Calculated mean nearest-neighbour distance and density for 15 crystals of space group Imm2 that contain carbon (PBEsol, VASP). The mean atomic mass is not a calculated result but follows from the formula.

| crystal | mean nearest-neighbour distance (Å) | mean atomic mass (u) | density (g/cm³) |
|---|---|---|---|
| HfTa2W2C5 | 2.1975 | 97 | 14.80 |
| Ta2CrCN2 | 2.0901 | 76 | 12.48 |
| WMo3C4 | 2.1822 | 65 | 10.56 |
| TiRuMo2C2 | 2.0330 | 61 | 8.49 |
| HfTi2Nb2C2N3 | 2.1675 | 53 | 8.33 |
| TiTaSiC3 | 2.0750 | 49 | 8.23 |
| Nb4CN3 | 2.2193 | 53 | 8.20 |
| Ge4Sn2Pb3C | 2.5754 | 116 | 7.05 |
| Ge2Sn3C | 2.2531 | 86 | 6.03 |
| Sc3CoB2C2 | 1.9112 | 30 | 4.27 |
| LiCuB2C2 | 1.7530 | 19 | 3.99 |
| Si7Ge4C3 | 2.1342 | 37 | 3.93 |
| Si4GeC5 | 1.8912 | 25 | 3.82 |
| Si7C3 | 2.0319 | 23 | 2.72 |
| CsRbB2C14 | 1.6343 | 23 | 2.65 |

Range of mean nearest-neighbour distance: from 1.6343 Å for CsRbB2C14 up to 2.5754 Å for Ge4Sn2Pb3C. On the whole, crystals with a higher mean atomic mass also have a larger mean nearest-neighbour distance, though not without exception. Against the trend, Ta2CrCN2 has a mean nearest-neighbour distance of 2.0901 Å, smaller than the 2.2193 Å of Nb4CN3, even though its mean atomic mass of 76 u is higher than the 53 u of Nb4CN3.

Whether every crystal here can be made is not something these calculations show. Some are purely on paper.